The maximum atomic spin moment and formation energy given here for 6 crystals that contain tin come from PBEsol calculations in SIESTA 5.4.2. Mean atomic masses follow from the formulas, not from the calculations.

```json
[
  {"crystal": "MnAlSn (P4/nmm)", "mean atomic mass (u)": 66.88, "max. spin moment of an atom (μB)": 2.089, "formation energy (eV/atom)": -0.0762},
  {"crystal": "Ba3Ru2SnO9 (P-3m1)", "mean atomic mass (u)": 58.46, "max. spin moment of an atom (μB)": 1.232, "formation energy (eV/atom)": -2.1572},
  {"crystal": "Na2CoSnO4 (C2/m)", "mean atomic mass (u)": 35.95, "max. spin moment of an atom (μB)": 2.575, "formation energy (eV/atom)": -1.5133},
  {"crystal": "VSn3Se2S6 (C2)", "mean atomic mass (u)": 63.11, "max. spin moment of an atom (μB)": 0.825, "formation energy (eV/atom)": -0.4982},
  {"crystal": "SrFeSnBi (I4/mmm)", "mean atomic mass (u)": 117.79, "max. spin moment of an atom (μB)": 2.518, "formation energy (eV/atom)": -0.1518},
  {"crystal": "Al2Fe6Si3Sn (P3m1)", "mean atomic mass (u)": 49.33, "max. spin moment of an atom (μB)": 1.513, "formation energy (eV/atom)": -0.2560}
]
```

The highest formation energy belongs to MnAlSn (−0.0762 eV/atom), the lowest formation energy to Ba3Ru2SnO9 (−2.1572 eV/atom). A higher formation energy tends to go with a higher mean atomic mass. Against this, MnAlSn has a higher formation energy than SrFeSnBi (−0.0762 eV/atom against −0.1518 eV/atom) but a lower mean atomic mass (66.88 u against 117.79 u).